**Calculated shortest interatomic distance and density of crystals with the rock-salt structure**

The table lists the shortest interatomic distance and density of 8 crystals with the rock-salt structure, calculated with LDA in the unnamed code. Mean atomic masses are given for reference and were obtained from the formulae, not from the calculations.

```
crystal  mean atomic mass (u)  shortest distance (Å)  density (g/cm³)
MgS                     28.18                  2.565             2.77
MgO                     20.15                  2.080             3.72
MgSe                    51.64                  2.696             4.38
TiC                     29.94                  2.130             5.14
SnTe                   123.16                  3.117             6.75
PbS                    119.63                  2.923             7.96
PbSe                   143.09                  3.020             8.62
HfN                     96.25                  2.234            14.33
```

A higher mean atomic mass mostly goes with a larger shortest interatomic distance. An exception is seen for TiC and MgS: TiC has the higher mean atomic mass of the two (29.94 u against 28.18 u), yet its shortest interatomic distance is smaller (2.130 Å against 2.565 Å). A steady increase of the shortest interatomic distance is seen when one element is replaced by the next in its group: MgO 2.080 Å, MgS 2.565 Å, MgSe 2.696 Å.